**Table of transverse speed of sound, longitudinal speed of sound and bulk modulus: crystals that contain cobalt**

Below are transverse speed of sound, longitudinal speed of sound and bulk modulus for 9 crystals that contain cobalt. The values come from SevenNet-0 calculations run in SevenNet.

| crystal | transverse speed of sound (km/s) | longitudinal speed of sound (km/s) | bulk modulus (GPa) |
|---|---|---|---|
| Mn2Fe2Co3Pt7 (P4mm) | 1.82 | 3.2 | 85 |
| CoRuSn8 (I-4c2) | 1.29 | 3.2 | 65 |
| CoSnBi2O6 (R3) | 1.86 | 3.8 | 83 |
| MnCoNiPt (Pmm2) | 2.24 | 4.3 | 148 |
| Co2NiPt (I4/mmm) | 2.05 | 4.6 | 201 |
| InCoCu (P3m1) | 2.14 | 4.7 | 138 |
| TaAlCo2 (P4/mmm) | 1.88 | 4.8 | 186 |
| VFeCoNi (Pmmm) | 2.30 | 5.1 | 155 |
| Fe2CoPd (P-6m2) | 2.00 | 5.2 | 183 |

201 GPa for Co2NiPt is the highest bulk modulus listed. The lowest is 65 GPa, for CoRuSn8. Mostly, the bulk modulus is higher in crystals whose longitudinal speed of sound is higher. Against the trend, VFeCoNi has a higher longitudinal speed of sound than Co2NiPt, 5.1 km/s against 4.6 km/s, and a bulk modulus that is lower, 155 GPa against 201 GPa. Mean bulk modulus: 168 GPa for the 3 crystals that contain nickel, 123 GPa for the others.